## Calculated band gap, effective electron mass and density of crystals of space group Fm-3m

This table gives calculated values of the band gap, effective electron mass and density for 6 crystals of space group Fm-3m. The calculations were carried out with PBEsol in VASP 6.6.1.

| crystal | band gap (eV) | electron mass (mₑ) | density (g/cm³) |
|---|---|---|---|
| K3LaBr6 | 3.8 | 0.45 | 2.91 |
| Rb2KScF6 | 6.5 | 0.52 | 3.35 |
| Cs2AgPCl6 | 0.7 | 0.32 | 3.92 |
| Ca6HfO8 | 4.1 | 0.68 | 4.26 |
| ScPb2BiO6 | 1.9 | 0.41 | 9.02 |
| HfSnPb2O6 | 2.5 | 0.28 | 9.81 |

In this set, Rb2KScF6 stands at the top in band gap, with 6.5 eV, and Cs2AgPCl6 at the bottom, with 0.7 eV. A larger band gap usually goes together with a larger effective electron mass in this table. Not every pair follows this rule. With 6.5 eV against 4.1 eV, Rb2KScF6 has a larger band gap than Ca6HfO8, but its effective electron mass is smaller: 0.52 mₑ compared with 0.68 mₑ.